Values for mean nearest-neighbour distance and surface energy of 6 films with (11-20) faces come from MACE-MPA-0+D3(BJ) calculations run in MACE 0.3.16.

```
crystal             crystal structure   film  mean nearest-neighbour distance (Å)  surface energy (J/m²)
Cd2TeSe(11-20)                    R3m  6.8 Å                               2.6666                  0.379
In5Sb2As3(11-20)                  R3m  4.4 Å                               2.6570                  0.529
Ga2In3As3P2(11-20)                R3m  8.4 Å                               2.4657                  0.671
InN(11-20)                   wurtzite  5.3 Å                               2.1195                  1.677
HfTiSi2C4(11-20)                 P3m1  4.9 Å                               1.8373                  1.834
YScAlN3(11-20)                   P3m1  4.7 Å                               2.0475                  2.646
```

Crystals with a higher surface energy mostly have a smaller mean nearest-neighbour distance. An exception: YScAlN3(11-20) has a higher surface energy than HfTiSi2C4(11-20) (2.646 J/m², 1.834 J/m²), and still its mean nearest-neighbour distance is larger (2.0475 Å, 1.8373 Å). YScAlN3(11-20) has the highest surface energy (2.646 J/m²), Cd2TeSe(11-20) the lowest (0.379 J/m²).